The following table collects calculated values of the surface energy and mean nearest-neighbour distance for 9 films with (001) faces that contain oxygen. Each value was obtained with MACE-MPA-0, as implemented in MACE.

```
crystal       crystal structure    film  surface energy (J/m²)  mean nearest-neighbour distance (Å)
Ba2SnO4(001)             I4/mmm  13.4 Å                    0.5                               2.2864
LaBiO4(001)                C2/c   8.3 Å                    0.8                               2.1788
ZrO2(001)                P2_1/c  10.4 Å                    1.1                               2.0264
ZrTiO4(001)                P2_1  10.1 Å                    2.1                               1.9812
LaNbO4(001)              I4_1/a  11.5 Å                    0.7                               1.9810
VO2(001)                 rutile   4.3 Å                    1.4                               1.8348
GeO2(001)              P4_12_12   5.5 Å                    1.4                               1.7146
SiO2(001)              P4_2/mnm   5.4 Å                    0.7                               1.6883
CO2(001)               P4_12_12   7.1 Å                   -0.5                               1.3260
```

The mean nearest-neighbour distance ranges from 1.3260 Å for CO2(001) to 2.2864 Å for Ba2SnO4(001). Knowing the mean nearest-neighbour distance of a crystal in this table says little about its surface energy. With mean nearest-neighbour distances of 1.9812 Å and 1.9810 Å, ZrTiO4(001) and LaNbO4(001) are close in mean nearest-neighbour distance. In surface energy they are far apart, at 2.1 J/m² and 0.7 J/m².